**Band gap and mean nearest-neighbour distance across crystals of four elements**

Take 11 crystals of four elements. Their band gap and mean nearest-neighbour distance were worked out with PBEsol+D3 in GPAW 26.7.0, and that is what the table shows. The mean atomic mass column is different from the others, since it comes straight from the formula rather than from any calculation.

| crystal | band gap (eV) | mean atomic mass (u) | mean nearest-neighbour distance (Å) |
|---|---|---|---|
| ZnAlAsSe (R3m) | 1.443 | 62 | 2.41 |
| Si3Ge2SnC2 (P3m1) | 0.000 | 47 | 2.07 |
| CsCdI2Br (Pmmm) | 1.327 | 116 | 3.06 |
| Si3Ge2PbC2 (P3m1) | 0.000 | 58 | 2.08 |
| Cs2CdPbF6 (Fm-3m) | 3.525 | 70 | 2.44 |
| Mg4Te2SeS (P-42m) | 1.758 | 58 | 2.55 |
| AlGaIn2N4 (Pm) | 0.772 | 48 | 1.97 |
| Ga4AsPN2 (I-42m) | 0.000 | 52 | 2.13 |
| Hg4Te2SeS (P-42m) | 0.000 | 146 | 2.62 |
| AlBPN (P-6m2) | 0.714 | 21 | 1.83 |
| ZnBePb2As4 (I-42m) | 0.000 | 99 | 2.38 |

The mean nearest-neighbour distance and the mean atomic mass go the same way on the whole, in that the larger the one, the higher the other, as a rule rather than without fail. The tendency does not hold for every pair. Mg4Te2SeS has the larger mean nearest-neighbour distance (2.55 Å against 2.38 Å for ZnBePb2As4), yet its mean atomic mass of 58 u is lower than that of ZnBePb2As4, at 99 u. Of all the crystals here, the mean nearest-neighbour distance is largest for CsCdI2Br (3.06 Å) and smallest for AlBPN (1.83 Å).